### Computed formation energy, density of states near the Fermi level and volume per atom for crystals of two elements

Here are the calculated formation energy, density of states near the Fermi level and volume per atom of 7 crystals of two elements. Method: r2SCAN+SOC, run in the unnamed code.

| crystal | structure | formation energy (eV/atom) | DOS within 0.2 eV of the Fermi level (states/eV per atom) | volume per atom (Å³) |
|---|---|---|---|---|
| ThPb | CsCl type | -0.3561 | 1.2 | 30.2 |
| V2Mo | I4/mmm | -0.0930 | 1.2 | 13.9 |
| ThBi | CsCl type | -0.6248 | 1.1 | 30.5 |
| ThPb | I4_1/amd | -0.3870 | 0.9 | 30.7 |
| PtAs | NiAs type | -0.2370 | 0.5 | 17.8 |
| ThPb | P4/mmm | -0.4365 | 0.5 | 30.0 |
| PtBi | NiAs type | -0.1457 | 0.5 | 23.0 |

A larger volume per atom tends to go with a lower formation energy. ThPb (CsCl type) is an exception. Its volume per atom is larger than that of ThPb (P4/mmm) (30.2 Å³ against 30.0 Å³), but its formation energy is higher (-0.3561 eV/atom against -0.4365 eV/atom). ThBi and ThPb (I4_1/amd) match closely in volume per atom, at 30.5 Å³ and 30.7 Å³. In formation energy they differ clearly, at -0.6248 eV/atom and -0.3870 eV/atom. Crystals that contain thorium (4 of them) average -0.4511 eV/atom in formation energy, the rest -0.1586 eV/atom.